### Point defects in crystals that contain iron: density of states near the Fermi level and maximum atomic spin moment

We calculated density of states near the Fermi level and maximum atomic spin moment for 14 point defects in crystals that contain iron. The method was PBE. The program was GPAW 26.7.0. The results are listed below.

```json
[
  {"crystal": "Fe6NiPt", "crystal structure": "Fm-3m", "defect": "Fe-on-Pt antisite, cell of 32 atoms", "DOS within 0.4 eV of the Fermi level (states/eV per atom)": 1.150, "max. spin moment of an atom (μB)": 2.648},
  {"crystal": "FeSe", "crystal structure": "NiAs type", "defect": "Bi-doped, cell of 32 atoms", "DOS within 0.4 eV of the Fermi level (states/eV per atom)": 1.126, "max. spin moment of an atom (μB)": 2.421},
  {"crystal": "Fe2CoNi", "crystal structure": "P4/mmm", "defect": "25% Cu", "DOS within 0.4 eV of the Fermi level (states/eV per atom)": 1.082, "max. spin moment of an atom (μB)": 2.751},
  {"crystal": "TiFe2", "crystal structure": "P6_3/mmc", "defect": "25% Mn", "DOS within 0.4 eV of the Fermi level (states/eV per atom)": 1.052, "max. spin moment of an atom (μB)": 3.153},
  {"crystal": "Mn2FeIr", "crystal structure": "Heusler", "defect": "Ir vacancy, cell of 31 atoms", "DOS within 0.4 eV of the Fermi level (states/eV per atom)": 1.020, "max. spin moment of an atom (μB)": 2.850},
  {"crystal": "TaFeNiPt", "crystal structure": "P4mm", "defect": "25% Pd", "DOS within 0.4 eV of the Fermi level (states/eV per atom)": 0.963, "max. spin moment of an atom (μB)": 2.853},
  {"crystal": "Fe2Co21B6", "crystal structure": "Fm-3m", "defect": "B interstitial, cell of 30 atoms", "DOS within 0.4 eV of the Fermi level (states/eV per atom)": 0.950, "max. spin moment of an atom (μB)": 2.842},
  {"crystal": "TiFe6Ge6", "crystal structure": "P6/mmm", "defect": "5.56% Si", "DOS within 0.4 eV of the Fermi level (states/eV per atom)": 0.915, "max. spin moment of an atom (μB)": 1.666},
  {"crystal": "Fe2Co3Pt3", "crystal structure": "P-4m2", "defect": "Fe-on-Co antisite (next to 4 Co, 4 Fe and 4 Pt), cell of 32 atoms", "DOS within 0.4 eV of the Fermi level (states/eV per atom)": 0.907, "max. spin moment of an atom (μB)": 2.969},
  {"crystal": "Fe3Co2Ni", "crystal structure": "Cmmm", "defect": "Fe-on-Co antisite, cell of 24 atoms", "DOS within 0.4 eV of the Fermi level (states/eV per atom)": 0.906, "max. spin moment of an atom (μB)": 2.757},
  {"crystal": "Fe3Ni4Pd4Pt", "crystal structure": "Pm", "defect": "12.5% Ag", "DOS within 0.4 eV of the Fermi level (states/eV per atom)": 0.896, "max. spin moment of an atom (μB)": 3.123},
  {"crystal": "FeCoB", "crystal structure": "Fmmm", "defect": "12.5% C", "DOS within 0.4 eV of the Fermi level (states/eV per atom)": 0.858, "max. spin moment of an atom (μB)": 2.000},
  {"crystal": "NaFeAs", "crystal structure": "P4/nmm", "defect": "Cd-doped, cell of 24 atoms", "DOS within 0.4 eV of the Fermi level (states/eV per atom)": 0.671, "max. spin moment of an atom (μB)": 1.797},
  {"crystal": "Fe2SiO4", "crystal structure": "spinel", "defect": "Ge-doped, cell of 28 atoms", "DOS within 0.4 eV of the Fermi level (states/eV per atom)": 0.435, "max. spin moment of an atom (μB)": 3.530}
]
```

The maximum atomic spin moment ranges from 1.666 μB for TiFe6Ge6 with 5.56% Si to 3.530 μB for Ge-doped Fe2SiO4. Knowing the density of states near the Fermi level of a crystal here says little about its maximum atomic spin moment. TiFe6Ge6 with 5.56% Si and the Fe-on-Co antisite in Fe3Co2Ni share almost the same density of states near the Fermi level: 0.915 states/eV per atom against 0.906 states/eV per atom. Their maximum atomic spin moment differs clearly: 1.666 μB against 2.757 μB.